The following table covers 7 crystals that contain gold and gives their minimum optical phonon frequency and Fermi velocity as calculated with LDA in VASP.

```
crystal	min. optical phonon at Γ (cm⁻¹)	mean Fermi velocity (×10⁵ m/s)
Al2AuPd (Heusler)	89	12.49
AlCuAu (half-Heusler)	166	11.76
Au3Sn (P-6m2)	31	11.35
Cu2Au (CdI2 type)	77	10.64
CuAu2Sn (Heusler)	82	9.39
Al2AgAu (Cmmm)	-94	8.67
AgAuSeS (R3m)	23	4.90
```

The minimum optical phonon frequency and the Fermi velocity mostly increase together across the table. The trend fails for CuAu2Sn against Au3Sn: CuAu2Sn leads in minimum optical phonon frequency (82 cm⁻¹ against 31 cm⁻¹), but its Fermi velocity is lower (9.39 ×10⁵ m/s against 11.35 ×10⁵ m/s). Averaged over the 3 crystals that contain copper, the minimum optical phonon frequency is 108 cm⁻¹. The other crystals average 12 cm⁻¹. AlCuAu has the highest minimum optical phonon frequency in the table, at 166 cm⁻¹, and Al2AgAu the lowest, at −94 cm⁻¹. Negative numbers in the frequency column mark imaginary phonon modes, and an imaginary mode indicates that this form of the structure is not stable.